### Crystals that contain bismuth, with calculated elastic constant C11, density and longitudinal speed of sound

The data cover 12 crystals that contain bismuth. Their elastic constant C11, density and longitudinal speed of sound were computed in SevenNet at the SevenNet-l3i5 level.

| crystal | structure | C11 (GPa) | density (g/cm³) | longitudinal speed of sound (km/s) |
|---|---|---|---|---|
| GaBiTeO6 | P312 | 236.0 | 6.98 | 5.383 |
| Pd3Bi2O2 | R-3m | 117.1 | 9.61 | 3.463 |
| In2BiSe4 | P4/nnc | 29.1 | 5.53 | 2.282 |
| Na2Pb6BiSbO12 | R-3 | 88.1 | 8.42 | 3.365 |
| KBiO2 | R-3m | 130.6 | 6.46 | 4.022 |
| Al2Ga5BiO12 | R3 | 306.8 | 6.39 | 6.388 |
| GdBi | rock salt | 113.5 | 9.25 | 2.824 |
| RbBiF4 | R-3m | 73.3 | 5.43 | 3.506 |
| Cd2BiSbO6 | R3 | 188.0 | 7.57 | 4.474 |
| GaInBi2 | P4_2/nmc | 34.6 | 8.28 | 1.964 |
| CuBiO3 | R-3c | 190.6 | 7.64 | 4.255 |
| Ga2InBiO6 | R3 | 247.9 | 7.52 | 5.385 |

Al2Ga5BiO12 has the highest longitudinal speed of sound, with 6.388 km/s. GaInBi2 has the lowest, with 1.964 km/s. Crystals with a higher elastic constant C11 mostly have a higher longitudinal speed of sound as well. This is a tendency, and exceptions occur. Against the trend, the longitudinal speed of sound of GdBi is lower than that of RbBiF4, at 2.824 km/s against 3.506 km/s. This holds although the elastic constant C11 of GdBi is higher, at 113.5 GPa against 73.3 GPa. The 8 crystals that contain oxygen have a mean longitudinal speed of sound of 4.592 km/s. The other crystals have a mean of 2.644 km/s.